For 18 crystals of four elements, we calculated the mean nearest-neighbour distance, formation energy and density with r2SCAN+D3(BJ), using VASP. The results are collected in the table below. The mean atomic mass in the table is not a result of the calculations but follows directly from the formula.

```
crystal,structure,mean nearest-neighbour distance (Å),formation energy (eV/atom),mean atomic mass (u),density (g/cm³)
Tl2Pt4Bi3I3,Cm,2.76,-0.3374,183.06,10.657
ZrHfTi2Te8,P2/m,2.82,-0.9177,115.52,6.687
Re4Te3SeS4,Pm,2.46,-0.2385,111.24,8.859
Hf2TeSeS2,Cm,2.61,-1.5653,104.61,6.773
Nb2W2TeSe7,Pm,2.56,-0.7266,102.82,7.808
Bi4S4ICl3,Pm,2.73,-0.7830,99.78,6.087
Hg3Bi2S2Cl8,C2/m,2.59,-0.9175,91.16,5.681
NbAlTe2Se2,P-6m2,2.68,-0.4711,88.84,6.149
NbW3Se3S5,P3m1,2.45,-0.9020,86.80,7.510
TiPtSe3S,P3m1,2.49,-0.9220,85.32,6.660
WMoSe2S2,P-6m2,2.47,-0.8223,83.64,7.253
Ga4Te2SeS,Cm,2.47,-0.5287,80.64,5.027
Ta2ReMoS8,Pmm2,2.42,-1.0058,75.05,6.747
Mg2In2Te2S3,P-3m1,2.56,-1.0069,69.96,4.467
Mg3CdSe2S2,Cmm2,2.49,-1.3730,50.92,3.440
ZnCdC2N4,R-3m,1.49,-0.1001,32.23,4.535
AlB4As2N3,Cm,1.59,-0.3941,26.21,3.265
AsP2H5O10,P-1,1.25,-1.6420,16.77,2.970
```

Of all entries, ZrHfTi2Te8 shows the largest mean nearest-neighbour distance and AsP2H5O10 the smallest, at 2.82 Å and 1.25 Å respectively. As a rule, though not without exceptions, the crystals with the larger mean nearest-neighbour distances also show the higher mean atomic masses. Compared with Re4Te3SeS4, Mg2In2Te2S3 has a larger mean nearest-neighbour distance (2.56 Å versus 2.46 Å) but a mean atomic mass that is lower (69.96 u versus 111.24 u), contrary to the general tendency. Tl2Pt4Bi3I3 and Bi4S4ICl3 have nearly the same mean nearest-neighbour distance, 2.76 Å and 2.73 Å, but clearly different mean atomic masses, 183.06 u and 99.78 u.